### Table of calculated defect formation energy, maximum shift of a host atom, maximum gap near the Fermi level and outward shift of the neighbours for point defects in crystals that contain selenium

For 12 point defects in crystals that contain selenium, the defect formation energy, maximum shift of a host atom, maximum gap near the Fermi level and outward shift of the neighbours were calculated with r2SCAN. The calculations were performed with GPAW, and the results are collected in the table.

| crystal | crystal structure | defect | defect formation energy (eV) | max. shift of a host atom (Å) | max. gap near the Fermi level (eV) | mean outward shift of neighbours (Å) |
|---|---|---|---|---|---|---|
| PbSe | rock salt | Se-on-Pb antisite, cell of 32 atoms | 4.51 | 0.003 | 0.343 | -0.003 |
| WTeSe | – | W-on-Se antisite, sheet, cell of 36 atoms | 6.08 | 0.122 | 0.460 | 0.097 |
| NaCuSe | P4/nmm | Cu vacancy, cell of 23 atoms | -0.09 | 0.146 | 0.818 | -0.010 |
| InCuGeSe4 | I-4 | Cu-on-In antisite, cell of 35 atoms | 1.97 | 0.228 | 1.052 | -0.207 |
| GeSnSeS | R3m | Sn vacancy, cell of 27 atoms | 0.60 | 0.269 | 0.461 | 0.136 |
| Li2Cu2TeSe | P4mm | Te vacancy, cell of 23 atoms | 2.30 | 0.295 | 1.040 | -0.125 |
| Ga2SeS | – | Se vacancy, sheet, cell of 35 atoms | 2.80 | 0.338 | 1.259 | -0.277 |
| GeSb2Te2Se2 | – | Te vacancy (3-fold site), sheet, cell of 27 atoms | 1.34 | 0.407 | 0.655 | -0.166 |
| Zn3SeS2 | P3m1 | Se vacancy (site 2 of 2), cell of 35 atoms | 3.73 | 0.432 | 2.010 | -0.413 |
| NaPSe2 | C2/m | Se vacancy (5-fold site), cell of 31 atoms | 1.93 | 1.055 | 0.650 | -0.984 |
| Ge4SnTe3Se2 | Cm | Te vacancy (site 1 of 3), cell of 29 atoms | 2.37 | 1.135 | 0.340 | -0.295 |
| Al2GaInSe6 | R3 | Se vacancy (site 1 of 2), cell of 29 atoms | 2.15 | 1.312 | 0.950 | -0.021 |

The outward shifts of the neighbours and maximum shifts of a host atom in the table are broadly anticorrelated: crystals with a larger outward shift of the neighbours mostly show a smaller maximum shift of a host atom. This trend is not followed by the Se vacancy in Al2GaInSe6 and the Se vacancy in Ga2SeS. For the Se vacancy in Al2GaInSe6, the outward shift of the neighbours is -0.021 Å and the maximum shift of a host atom is 1.312 Å, while for the Se vacancy in Ga2SeS they are -0.277 Å and 0.338 Å. Thus the outward shift of the neighbours of the Se vacancy in Al2GaInSe6 is larger, but its maximum shift of a host atom is larger. The outward shift of the neighbours ranges from -0.984 Å for the Se vacancy in NaPSe2 to 0.136 Å for the Sn vacancy in GeSnSeS. Neutral defects were assumed throughout. The energies correspond to atoms being exchanged with the pure elements.